Calculated surface energy and mean nearest-neighbour distance of films with (11-20) faces

The 15 films with (11-20) faces considered here were each calculated with SevenNet-l3i5, using SevenNet, and their surface energy and mean nearest-neighbour distance are collected in the table.

| crystal | crystal structure | film | surface energy (J/m²) | mean nearest-neighbour distance (Å) |
|---|---|---|---|---|
| Ti2VCN2(11-20) | P3m1 | 4.4 Å | 2.730 | 1.956 |
| Ta2AsP(11-20) | P-6m2 | 5.0 Å | 1.765 | 2.536 |
| W2MoN3(11-20) | P-6m2 | 5.7 Å | 1.604 | 2.073 |
| FePd(11-20) | R-3m | 8.0 Å | 1.475 | 2.489 |
| HfWN2(11-20) | P-6m2 | 8.8 Å | 1.424 | 2.124 |
| Al3CuIr(11-20) | P3m1 | 6.3 Å | 1.380 | 2.488 |
| ZnSiN2(11-20) | R3m | 4.6 Å | 1.299 | 1.757 |
| MgZn3O4(11-20) | P3m1 | 4.9 Å | 1.024 | 1.926 |
| Al2AsP(11-20) | R3m | 6.0 Å | 0.819 | 2.377 |
| Lu(11-20) | hcp | 5.3 Å | 0.750 | 3.338 |
| AlBN2(11-20) | P3m1 | 8.6 Å | 0.682 | 1.605 |
| Pb2SeS(11-20) | R-3m | 6.5 Å | 0.498 | 2.932 |
| Na3LiS4(11-20) | P-6m2 | 8.6 Å | 0.303 | 2.427 |
| ZnHgSeS(11-20) | P3m1 | 6.1 Å | 0.196 | 2.431 |
| MnFeSeS(11-20) | R3m | 3.5 Å | 0.046 | 2.330 |

With a mean nearest-neighbour distance of 3.338 Å, Lu(11-20) stands at the top of the set. AlBN2(11-20) stands at the bottom, with 1.605 Å. Within this set, the mean nearest-neighbour distance offers no reliable guide to the surface energy.